This entry covers 16 crystals that contain tantalum. Their formation energy, minimum optical phonon frequency, volume per atom and density were calculated with MACE-MPA-0, using MACE.

```
crystal             formation energy (eV/atom)  min. optical phonon at Γ (cm⁻¹)  volume per atom (Å³)  density (g/cm³)
Ba2TaPbO6 (P4/mmm)                      -2.533                          -211.28                  16.2              7.8
Ca2ScTaO6 (P4/mmm)                      -3.204                          -133.89                  13.2              5.1
Sr2TaBiO6 (I4/m)                        -2.679                          -114.46                  15.3              7.2
CsLiTa2O6 (Amm2)                        -2.665                          -112.96                  13.7              7.2
YTaO4 (Cmmm)                            -3.321                          -112.27                  13.6              6.8
HfTaSiC (P4/mmm)                        -0.236                          -110.04                  14.8             11.2
Ca2TaRuO6 (P4/mmm)                      -2.501                          -104.17                  12.8              6.0
Zr2TaNbO8 (P-4m2)                       -2.992                          -101.11                  11.2              7.2
Ba3SrTaNbS9 (P3m1)                      -1.500                           -87.21                  27.8              4.2
LaTaPb2O6 (C2/m)                        -2.482                           -47.25                  15.8              8.7
TaPt4MoSi6 (Pm)                         -0.615                            43.58                  15.1             11.3
HfTa3P2C2 (P3m1)                        -0.593                            49.47                  13.8             12.1
Ta2CrCN2 (Imm2)                         -0.716                            55.87                  10.1             12.4
TiTaNb2C4 (P3m1)                        -0.250                            98.29                  12.9              7.5
TaNiSi4 (R-3m)                          -0.223                           105.28                  14.6              6.7
ZrTaSi2 (R-3m)                          -0.440                           133.84                  17.9              7.6
```

- Of all entries, ZrTaSi2 shows the highest minimum optical phonon frequency (133.84 cm⁻¹). The lowest minimum optical phonon frequency belongs to Ba2TaPbO6 (-211.28 cm⁻¹).
- Where the minimum optical phonon frequency is higher, the formation energy is mostly higher too.
- Ta2CrCN2 has a higher minimum optical phonon frequency than HfTaSiC, at 55.87 cm⁻¹ against -110.04 cm⁻¹. Yet its formation energy is lower, at -0.716 eV/atom against -0.236 eV/atom.

Imaginary phonon frequencies are given here as negative numbers. A frequency of this kind means that the structure is unstable in this form.